## Films with (100) faces that contain silicon: surface energy and mean nearest-neighbour distance

The table lists surface energy and mean nearest-neighbour distance for 12 films with (100) faces that contain silicon, calculated with PET-MAD-S 1.6 in UPET.

```
crystal	crystal structure	film	surface energy (J/m²)	mean nearest-neighbour distance (Å)
Mg6SiGeSn(100)	Imm2	6.9 Å	0.87	2.730
HfTiSi2Ge2(100)	C2	4.4 Å	1.30	2.551
WMoSi4(100)	C2/m	3.9 Å	2.09	2.496
Si2Ge2SnC(100)	Imm2	5.4 Å	0.83	2.164
Ni4SiGe(100)	Pmn2_1	7.5 Å	1.88	2.339
Si2C(100)	Imm2	6.5 Å	1.80	1.898
LaYSi(100)	I4/mmm	4.4 Å	0.88	2.913
TiNbSi2(100)	Immm	7.1 Å	1.90	2.580
TiVCo2Si2(100)	Pmn2_1	3.6 Å	2.74	2.270
Pt2SiGe(100)	Pmma	7.4 Å	0.65	2.455
IrSi(100)	Pnma	5.6 Å	2.68	2.341
ThRhSi3(100)	I4mm	4.2 Å	1.30	2.523
```

No clear relation between surface energy and mean nearest-neighbour distance shows in this table. Of all entries, LaYSi(100) has the largest mean nearest-neighbour distance, 2.913 Å, and Si2C(100) the smallest mean nearest-neighbour distance, 1.898 Å.